## Crystals of space group R-3m and their maximum zone-centre phonon frequency without LO shift, density and Debye temperature

PBEsol calculations performed in VASP 6.6.1 provide the maximum zone-centre phonon frequency without LO shift, density and Debye temperature of the 8 crystals of space group R-3m collected here.

| crystal | max. phonon at Γ, no LO shift (cm⁻¹) | density (g/cm³) | elastic Debye temperature (K) |
|---|---|---|---|
| Zr3Ge3N8 | 826 | 6.06 | 519 |
| CsYF4 | 456 | 4.59 | 296 |
| YScGa2N4 | 627 | 6.17 | 517 |
| CdPb3S4 | 242 | 7.43 | 219 |
| Zr3Si3N8 | 876 | 5.14 | 606 |
| Sc2GaInN4 | 628 | 6.18 | 598 |
| Sb4C3 | 560 | 6.78 | 301 |
| Zr3Sn3N8 | 773 | 6.57 | 476 |

No crystal in the table exceeds the Debye temperature of Zr3Si3N8 (606 K), and none falls below that of CdPb3S4 (219 K). A higher maximum zone-centre phonon frequency without LO shift is, for most entries, accompanied by a higher Debye temperature. Compared with Sc2GaInN4, Zr3Ge3N8 combines a higher maximum zone-centre phonon frequency without LO shift (826 cm⁻¹ versus 628 cm⁻¹) with a lower Debye temperature (519 K versus 598 K), contrary to the tendency stated above. Descending the group gives Zr3Si3N8 606 K, Zr3Ge3N8 519 K, Zr3Sn3N8 476 K, that is, a Debye temperature that diminishes with every step. Separating the 5 crystals that contain nitrogen from the others gives mean Debye temperatures of 543 K and 272 K, respectively.